Here are 15 films with (010) faces that contain sulfur with their surface energy and mean nearest-neighbour distance. These values come from MACE-MPA-0 calculations run in MACE.

| crystal | crystal structure | film | surface energy (J/m²) | mean nearest-neighbour distance (Å) |
|---|---|---|---|---|
| Cd3Se2S(010) | Cmc2_1 | 3.7 Å | 0.199 | 2.54 |
| ZrS2(010) | P2_1/c | 12.7 Å | 0.817 | 2.49 |
| ZnCuS2(010) | Pmc2_1 | 13.0 Å | 0.385 | 2.28 |
| Zn2CdSe2S(010) | Cm | 4.1 Å | 0.227 | 2.37 |
| Li4SiGeS6(010) | Cm | 11.8 Å | 0.264 | 2.24 |
| Li2ScBiS4(010) | C2/m | 9.4 Å | 0.583 | 2.50 |
| TaNbCS(010) | Imm2 | 9.5 Å | 1.538 | 2.27 |
| InS(010) | Pnnm | 16.0 Å | 0.635 | 2.55 |
| La4S5O(010) | Cm | 8.6 Å | 0.597 | 2.60 |
| NaBiS2(010) | Fdd2 | 8.8 Å | 0.268 | 2.68 |
| ZnCdHg2S4(010) | Cm | 6.2 Å | 0.267 | 2.44 |
| Sc2TeS2(010) | Immm | 5.1 Å | 0.255 | 2.56 |
| Zn4CdTeS4(010) | R3m | 8.0 Å | 0.233 | 2.37 |
| SrSnS3(010) | Pnma | 3.9 Å | 0.165 | 2.51 |
| CoSbS(010) | Pmn2_1 | 9.7 Å | 1.405 | 2.32 |

In this set, TaNbCS(010) has the highest surface energy, 1.538 J/m², and SrSnS3(010) the lowest, 0.165 J/m². Surface energy and mean nearest-neighbour distance don't seem to be connected in any obvious way here. Splitting the table helps here: 4 crystals contain cadmium, with a mean surface energy of 0.232 J/m², while the others average 0.628 J/m².